**Gap between filled and empty levels and defect formation energy for a set of point defects in crystals that contain cadmium**

For 8 point defects in crystals that contain cadmium, gap between filled and empty levels and defect formation energy were computed at the r2SCAN level using GPAW 26.7.0 and are summarized in the table.

```
crystal,crystal structure,defect,gap between filled and empty levels (eV),defect formation energy (eV)
CdHgSeS,R3m,"S-on-Se antisite, cell of 28 atoms",0.29,-0.092
NaCdP,P6_3mc,"P interstitial, cell of 25 atoms",0.00,1.120
CdAs2,I4_122,"As interstitial, cell of 25 atoms",0.00,1.915
CdTe,wurtzite,"Te vacancy, cell of 35 atoms",1.25,2.053
ZnCd3Se4,P-43m,"H interstitial, cell of 33 atoms",0.00,2.111
HgCdTe2,P3m1,"Te vacancy (next to 1 Cd and 3 Hg), cell of 35 atoms",0.51,2.319
Cd2SeS,P3m1,"S vacancy (site 3 of 3), cell of 35 atoms",1.33,3.201
MgAl4CdO8,F-43m,"Mg-on-Al antisite, cell of 28 atoms",0.00,3.361
```

Among the listed crystals, defect formation energy is highest for the Mg-on-Al antisite in MgAl4CdO8 (3.361 eV) and lowest for the S-on-Se antisite in CdHgSeS (-0.092 eV). Defect formation energy and gap between filled and empty levels show no systematic correlation here.

Defect energies are computed for neutral defects, using the pure elements as the reference for exchanged atoms.